### Computed density and volume per atom across crystals with the hcp structure

Here we present density and volume per atom for 6 crystals with the hcp structure, all calculated with BLYP+D4 in VASP.

```
crystal  density (g/cm³)  volume per atom (Å³)
Re                  20.7                  14.9
Au                  18.1                  18.0
Pd                  11.4                  15.5
Sb                   7.4                  27.4
In                   6.8                  28.0
Mg                   1.7                  23.2
```

In shows the largest volume per atom in the table, at 28.0 Å³, while Re shows the smallest, at 14.9 Å³. The volume per atom and the density broadly move in opposite directions: where the volume per atom is larger, the density is mostly lower. Compare Au and Pd: the volume per atom is larger for Au (18.0 Å³ against 15.5 Å³), while the density of Au is higher (18.1 g/cm³ against 11.4 g/cm³). Although Au has the larger volume per atom, it is the denser of the two because its atoms are heavier on average, at 196.97 u against 106.42 u for Pd.